The mean nearest-neighbour distance and formation energy shown for the following 10 crystals of four elements were obtained by calculation, with MACE-MPA-0 as the method and MACE as the code.

```
crystal            mean nearest-neighbour distance (Å)  formation energy (eV/atom)
CaSc2ZrO6 (R32)                                 2.0508                      −3.368
KTi2BiO6 (Fm-3m)                                2.1224                      −2.475
K2HfPbO4 (P-3m1)                                2.3121                      −1.702
TiCoSi2Ge2 (R3m)                                2.4013                      −0.278
Li3Cu3AsP (P3m1)                                2.4360                      −0.357
Al4Ni2RhIr (Pmm2)                               2.5147                      −0.830
ZnPbSeS (R3m)                                   2.5431                      −0.526
FeNiPdPt (Pmmm)                                 2.6622                      −0.143
ZrNbSi2Ge2 (C2)                                 2.6710                      −0.456
InCu2Au2Sn (I4mm)                               2.7210                      −0.102
```

The highest formation energy in the table belongs to InCu2Au2Sn, at −0.102 eV/atom, and the lowest to CaSc2ZrO6, at −3.368 eV/atom. As a rule, the formation energy is higher where the mean nearest-neighbour distance is larger, though the trend is not strict. The trend does not hold for ZnPbSeS and TiCoSi2Ge2. Although ZnPbSeS has a larger mean nearest-neighbour distance (2.5431 Å versus 2.4013 Å), its formation energy is lower, at −0.526 eV/atom compared with −0.278 eV/atom. Of the crystals listed, 3 contain oxygen. Their mean formation energy is −2.515 eV/atom, compared with −0.385 eV/atom for the others.